**Calculated elastic constant C12, Poisson's ratio and density of crystals that contain iodine**

For 16 crystals that contain iodine, the elastic constant C12, Poisson's ratio and density come from calculations with PET-MAD-S 1.6 in UPET. The table collects them.

| crystal | C12 (GPa) | Poisson's ratio | density (g/cm³) |
|---|---|---|---|
| KNaI2 (R-3m) | 8.50 | 0.26 | 3.4 |
| Cs2IF (P4/mbm) | 7.71 | 0.28 | 4.2 |
| Cs3RbI4 (Im-3m) | 5.12 | 0.23 | 4.3 |
| CsGeI2Cl (P4/mmm) | 3.85 | 0.26 | 4.4 |
| CsI (CsCl type) | 5.35 | 0.22 | 4.4 |
| RbI3 (I4/mmm) | 27.47 | 0.34 | 4.5 |
| NaAgICl (P4/mmm) | 30.83 | 0.32 | 4.6 |
| KTlI2 (P-3m1) | 10.54 | 0.31 | 4.7 |
| Cs2CdPbI6 (Fm-3m) | 10.71 | 0.32 | 4.8 |
| Cs2HfI6 (Fm-3m) | 7.98 | 0.28 | 5.0 |
| NaAgIBr (R3m) | 21.99 | 0.34 | 5.0 |
| ZnCdAsI (R3m) | 35.85 | 0.31 | 5.1 |
| CuI (zinc blende) | 40.48 | 0.35 | 5.8 |
| Cd2SbI (P4/mmm) | 48.77 | 0.34 | 6.8 |
| Hg2AsI (R3m) | 31.42 | 0.37 | 7.3 |
| Pb2IN (R-3m) | 46.80 | 0.33 | 8.8 |

Cd2SbI has the highest elastic constant C12 in the table, 48.77 GPa. CsGeI2Cl has the lowest, 3.85 GPa. As a tendency, the Poisson's ratio is higher in crystals whose elastic constant C12 is higher. ZnCdAsI and NaAgIBr go against this. ZnCdAsI has a higher elastic constant C12 (35.85 GPa against 21.99 GPa), yet its Poisson's ratio is lower (0.31 against 0.34). Of the crystals in the table, 6 contain caesium. They average 6.79 GPa in elastic constant C12. The remaining crystals average 30.27 GPa.